Listed are 14 point defects in crystals that contain sulfur together with their maximum shift of a host atom and defect formation energy. The values were calculated in UPET with PET-OMat-S+D3(BJ).

\begin{tabular}{lrrrr}
\hline
crystal & crystal structure & defect & max. shift of a host atom (Å) & defect formation energy (eV) \\
\hline
GaInAg2S4 & I-4 & Ag vacancy (site 2 of 2), cell of 31 atoms & 0.217 & 0.650 \\
ZnS & P6\_3mc & S vacancy (site 3 of 4), cell of 47 atoms & 0.557 & 3.824 \\
CaS & R-3m & Ca vacancy, +1.2\% biaxial strain in the (111) plane, cell of 31 atoms & 0.079 & 7.510 \\
ZrS2 & CdI2 type & S-on-Zr antisite, −4.5\% biaxial strain in the (0001) plane, cell of 27 atoms & 0.123 & 1.180 \\
WMoTeS3 & P3m1 & S-on-Te antisite, cell of 24 atoms & 0.041 & -1.528 \\
WMoSe3S & P3m1 & W vacancy, cell of 23 atoms & 0.061 & 4.458 \\
HfSn3S8 & Cm & Sn interstitial, cell of 25 atoms & 0.480 & 0.090 \\
BiSCl & Pnma & Cl interstitial, cell of 25 atoms & 0.608 & 0.662 \\
NiPS3 & C2/m & S-on-P antisite, cell of 30 atoms & 0.438 & 1.745 \\
RbLuSO & R3m & Rb interstitial, cell of 29 atoms & 0.709 & 3.929 \\
Ga3InSe2S2 & P3m1 & Ga-on-In antisite, cell of 32 atoms & 0.192 & -0.291 \\
Zn3CdHgS5 & R3m & Zn vacancy (site 2 of 3), cell of 29 atoms & 0.118 & 3.753 \\
W5Se4S6 & Cm & Se interstitial, cell of 31 atoms & 0.429 & 3.660 \\
Mo2SeS3 & P3m1 & Se interstitial, cell of 25 atoms & 0.965 & 3.011 \\
\hline
\end{tabular}

Of all entries, the maximum shift of a host atom is largest for the Se interstitial in Mo2SeS3 and smallest for the S-on-Te antisite in WMoTeS3, the values being 0.965 Å and 0.041 Å respectively. The defect formation energy does not appear to follow the maximum shift of a host atom in any systematic way for the crystals listed here.

All defects considered here are neutral. Their energies are given for exchange of atoms with the pure elements.